**Maximum atomic spin moment and surface energy of films with (010) faces**

Recorded below are the maximum atomic spin moment and surface energy of 6 films with (010) faces. Every value was calculated with PBE using SIESTA 5.4.2.

| crystal | crystal structure | film | max. spin moment of an atom (μB) | surface energy (J/m²) |
|---|---|---|---|---|
| Na2MnCl4(010) | Pbam | 6.0 Å | 4.6 | 0.26 |
| CoNiF4(010) | Cmmm | 6.7 Å | 2.8 | 0.58 |
| MgMnS2(010) | Cm | 5.5 Å | 4.4 | 0.74 |
| TiTaO4(010) | Cmmm | 3.4 Å | 1.0 | 0.88 |
| CoAs(010) | Pnma | 5.2 Å | 0.6 | 1.39 |
| FeNiB2(010) | Amm2 | 4.4 Å | 2.3 | 3.14 |

The maximum atomic spin moment ranges from 0.6 μB for CoAs(010) to 4.6 μB for Na2MnCl4(010). The surface energy and the maximum atomic spin moment broadly run against each other: crystals whose surface energy is higher mostly have a smaller maximum atomic spin moment. An exception is MgMnS2(010): its surface energy is higher than that of CoNiF4(010) (0.74 J/m² against 0.58 J/m²), yet its maximum atomic spin moment is larger (4.4 μB against 2.8 μB).